**Crystals of two elements: density, mean nearest-neighbour distance and formation energy**

For 11 crystals of two elements, the table gives the density, mean nearest-neighbour distance and formation energy as obtained from MACE-MPA-0+D3(BJ) calculations carried out with MACE 0.3.16. The column with the mean atomic mass is taken from the formula of each crystal rather than computed.

\begin{tabular}{lrrrr}
\hline
crystal & density (g/cm³) & mean atomic mass (u) & mean nearest-neighbour distance (Å) & formation energy (eV/atom) \\
\hline
SiC7 (P3m1) & 3.4 & 14.02 & 1.562 & 0.32 \\
Ag2Se (P2\_12\_12\_1) & 8.4 & 98.24 & 2.643 & -0.08 \\
Ag2O (Pn-3m) & 7.1 & 77.25 & 2.064 & -0.10 \\
InTe (C2/m) & 6.5 & 121.21 & 2.860 & -0.26 \\
InTe (P6\_3/mmc) & 5.7 & 121.21 & 2.814 & -0.27 \\
B2S3 (P3\_121) & 2.2 & 23.56 & 1.806 & -0.36 \\
NiBr2 (R-3m) & 5.2 & 72.83 & 2.520 & -0.62 \\
BeS (NiAs type) & 2.9 & 20.54 & 2.287 & -0.65 \\
PbI2 (P3m1) & 6.0 & 153.67 & 3.245 & -0.96 \\
GaO (I4/mmm) & 5.3 & 42.86 & 2.009 & -1.70 \\
Li2O (antifluorite) & 2.1 & 9.96 & 1.979 & -2.06 \\
\hline
\end{tabular}

The mean atomic mass and the density go roughly hand in hand: a higher mean atomic mass usually comes with a higher density. PbI2 and Ag2Se go against this trend. PbI2 has the higher mean atomic mass of the two (153.67 u against 98.24 u), yet its density, 6.0 g/cm³, is lower than that of Ag2Se, 8.4 g/cm³. The lower density of PbI2 compared with Ag2Se may seem surprising, given that its atoms are heavier on average. The explanation lies entirely in the volume per atom, which is 42.517 Å³ for PbI2 and only 19.471 Å³ for Ag2Se. Density is mean atomic mass over this volume, and here the difference in volume wins. Another case of this kind is InTe (P6_3/mmc) compared with Ag2O. Although the mean atomic mass of InTe (P6_3/mmc) (121.21 u) is higher than that of Ag2O (77.25 u), the density of InTe (P6_3/mmc) (5.7 g/cm³) is lower than that of Ag2O (7.1 g/cm³). Why is InTe (P6_3/mmc) less dense than Ag2O when its atoms are heavier? The volume per atom of InTe (P6_3/mmc) is 35.297 Å³, against 18.062 Å³ for Ag2O. Because density equals the mean atomic mass divided by the volume per atom, the extra room taken by each atom of InTe (P6_3/mmc) accounts for its lower density. The density ranges from 2.1 g/cm³ for Li2O to 8.4 g/cm³ for Ag2Se.